Calculations with Tersoff in LAMMPS 22 Jul 2025 give the outward shift of the neighbours and maximum shift of a host atom shown here. The set holds 10 point defects in crystals that contain germanium.

| crystal | crystal structure | defect | mean outward shift of neighbours (Å) | max. shift of a host atom (Å) |
|---|---|---|---|---|
| SiGe15 | Pm | Si-on-Ge antisite (site 8 of 15), cell of 32 atoms | -0.029 | 0.035 |
| Si9Ge | R3m | Si vacancy (site 9 of 9), cell of 29 atoms | 0.137 | 0.242 |
| SiGe | R-3m | Si-on-Ge antisite, cell of 52 atoms | -0.035 | 0.035 |
| SiGe2 | Pmn2_1 | Si vacancy (site 1 of 2), cell of 23 atoms | 0.155 | 0.176 |
| Si4Ge3 | R3m | Si vacancy (site 5 of 8), cell of 41 atoms | -0.451 | 1.144 |
| SiGe3 | P3m1 | Ge-on-Si antisite, cell of 36 atoms | 0.032 | 0.033 |
| SiGe11 | P3m1 | Si-on-Ge antisite (site 7 of 11), cell of 36 atoms | -0.034 | 0.035 |
| Si3Ge | P3m1 | Si vacancy (site 9 of 9), cell of 35 atoms | -0.623 | 2.537 |
| Si5Ge | P3m1 | Si vacancy (site 9 of 10), cell of 47 atoms | 0.183 | 0.832 |
| Si3Ge7 | R3m | Si-on-Ge antisite (site 5 of 7), cell of 30 atoms | -0.035 | 0.036 |

In this table, outward shift of the neighbours and maximum shift of a host atom show no clear relation. The largest outward shift of the neighbours belongs to the Si vacancy in Si5Ge (0.183 Å). The smallest outward shift of the neighbours belongs to the Si vacancy in Si3Ge (-0.623 Å).